Ionisation energy, electron affinity and band gap of films that contain germanium: calculated values

The following table covers 9 films that contain germanium. The ionisation energy, electron affinity and band gap given there were calculated in GPAW with LDA. Before these calculations, the structures were relaxed with PBEsol.

| crystal | crystal structure | film | ionisation energy (eV) | electron affinity (eV) | band gap (eV) |
|---|---|---|---|---|---|
| GeTe(11-20) | R3m | 4.2 Å | 4.557 | 4.1 | 0.50 |
| Ge2SnTe2Se(010) | Cm | 4.2 Å | 4.608 | 4.0 | 0.57 |
| Si3Ge(11-20) | R3m | 11.6 Å, H-capped | 4.674 | 3.8 | 0.83 |
| Ge5Te2Se2S(010) | Cm | 8.0 Å | 4.876 | 4.3 | 0.55 |
| CdGeAsP(11-20) | R3m | 4.1 Å | 5.566 | 4.5 | 1.10 |
| Ge3N4(0001) | P6_3/m | 7.7 Å | 6.232 | 5.4 | 0.81 |
| GeSnO4(001) | P2_1/c | 7.6 Å | 7.399 | 6.6 | 0.84 |
| TiGe2O6(001) | C2 | 5.8 Å | 7.493 | 5.0 | 2.48 |
| TiGeO4(010) | Cmmm | 12.9 Å | 8.081 | 6.8 | 1.27 |

The band gap is largest for TiGe2O6(001) and smallest for GeTe(11-20), at 2.48 eV and 0.50 eV. There is a general tendency for the ionisation energy to be higher where the band gap is larger. An exception can be seen in Ge2SnTe2Se(010), whose band gap (0.57 eV) is larger than that of Ge5Te2Se2S(010) (0.55 eV), while its ionisation energy (4.608 eV) is lower than that of Ge5Te2Se2S(010) (4.876 eV). The mean band gap is 1.53 eV for the 3 crystals that contain oxygen, against 0.73 eV for the rest. Si3Ge(11-20) and GeSnO4(001) have nearly the same band gap (0.83 eV and 0.84 eV) but clearly different values of ionisation energy (4.674 eV and 7.399 eV).